The table lists 11 crystals that contain selenium with their effective hole mass and band gap. We calculated these values with PBE+D3(BJ), using SIESTA 5.4.2. The geometries come from an earlier relaxation with PBE.

```
crystal      structure  hole mass (mₑ)  band gap (eV)
CsRbLu2Se4         P-1           0.397           1.95
CsRbLu2Se4          P1           0.397           1.94
Mg3Cd3SeS5        P3m1           0.567           1.79
MgZnSe2         P6_3mc           0.355           1.74
Zn5SeS4            R3m           0.418           1.72
Mg2Zn2TeSe3       Fmm2           0.369           1.70
MgZn6Se7           R3m           0.291           1.42
ZnCdSeS           P3m1           0.343           0.85
Cd7Te2Se2S3       Imm2           0.180           0.44
Sb4Te5Se            Cm           0.219           0.31
Zn2Cd5HgSe8       P3m1           0.166           0.31
```

In most cases, the crystals with a larger band gap also have a larger effective hole mass. CsRbLu2Se4 (P-1) and Mg3Cd3SeS5 form an exception. CsRbLu2Se4 (P-1) leads in band gap, with 1.95 eV against 1.79 eV. Its effective hole mass is smaller nonetheless, with 0.397 mₑ against 0.567 mₑ. For the 3 crystals that contain tellurium, the effective hole mass averages 0.256 mₑ. For the others, it averages 0.367 mₑ. At 0.567 mₑ, Mg3Cd3SeS5 shows the largest effective hole mass of the set. Zn2Cd5HgSe8 shows the smallest, with 0.166 mₑ.